## Values of substitution energy and density of states near the Fermi level for point defects in crystals that contain chromium

This table covers 15 point defects in crystals that contain chromium. For each crystal it gives substitution energy and density of states near the Fermi level, as calculated with r2SCAN in the unnamed code.

| crystal | crystal structure | defect | substitution energy (eV) | DOS within 0.4 eV of the Fermi level (states/eV per atom) |
|---|---|---|---|---|
| TiCrN2 | R-3m | W-doped, cell of 28 atoms | 4.25 | 0.327 |
| TaCr3CN3 | P3m1 | Si-doped, cell of 32 atoms | 2.86 | 0.485 |
| Cr3Rh | Pm-3n | Cu-doped, cell of 32 atoms | 0.53 | 1.287 |
| CrAl10W | P312 | Ga-doped, cell of 36 atoms | 0.49 | 0.224 |
| CrB | Cmcm | W-doped, cell of 24 atoms | 0.31 | 0.618 |
| Cr3Ge2 | P-6m2 | Ga-doped, cell of 30 atoms | 0.08 | 0.671 |
| TaCr2 | cubic Laves | Mn-doped, cell of 24 atoms | 0.07 | 1.021 |
| TiCr2 | cubic Laves | Nb-doped, cell of 24 atoms | -0.02 | 0.576 |
| Cr2N | P-31m | O-doped, cell of 27 atoms | -0.32 | 1.045 |
| TiCrC2 | R-3m | Mo-doped, cell of 28 atoms | -0.51 | 0.480 |
| Cr23C6 | Fm-3m | V-doped, cell of 29 atoms | -0.58 | 0.785 |
| Cr3Ga | Pm-3n | V-doped, cell of 32 atoms | -0.69 | 0.616 |
| NbCrN | P4/nmm | Ti-doped, cell of 24 atoms | -0.76 | 0.370 |
| CrMo3N4 | P-3m1 | Al-doped, cell of 32 atoms | -0.94 | 0.424 |
| CrMoCN | P-6m2 | O-doped, cell of 32 atoms | -2.31 | 0.448 |

No clear link between the substitution energy and the density of states near the Fermi level appears in these data.

The energies are for neutral defects. Exchange of atoms is with the pure elements.